Using the unnamed code with HSE06, we computed the density of states near the Fermi level and lattice parameter c of 12 crystals of space group C2. The table gives the values.

```
crystal    DOS within 0.2 eV of the Fermi level (states/eV per atom)   c (Å)
AuPd5C2                                                         0.24  5.5333
ZrTiSi3Ge                                                       0.28  5.0451
NiPd5C2                                                         0.29  5.5450
TiNbSi3Ge                                                       0.19  4.9316
HfTiSi3Ge                                                       0.28  5.0239
Pd5PtC2                                                         0.29  5.5766
CoPd5C2                                                         0.33  5.6102
Cu4AuSn                                                         0.21  5.3264
Cu4AgSn                                                         0.22  5.3748
TiTaSi3Ge                                                       0.19  4.9264
NiCu4Sn                                                         0.25  4.9822
Cu4PdSn                                                         0.20  5.1438
```

The 4 crystals that contain carbon had a mean density of states near the Fermi level of 0.29 states/eV per atom, the others one of 0.23 states/eV per atom. On the whole, the lattice parameter c tended to be larger where the density of states near the Fermi level was higher. Comparing HfTiSi3Ge with Cu4AgSn gave an exception. HfTiSi3Ge had a higher density of states near the Fermi level, 0.28 states/eV per atom against 0.22 states/eV per atom, and still a lattice parameter c that was smaller, 5.0239 Å against 5.3748 Å.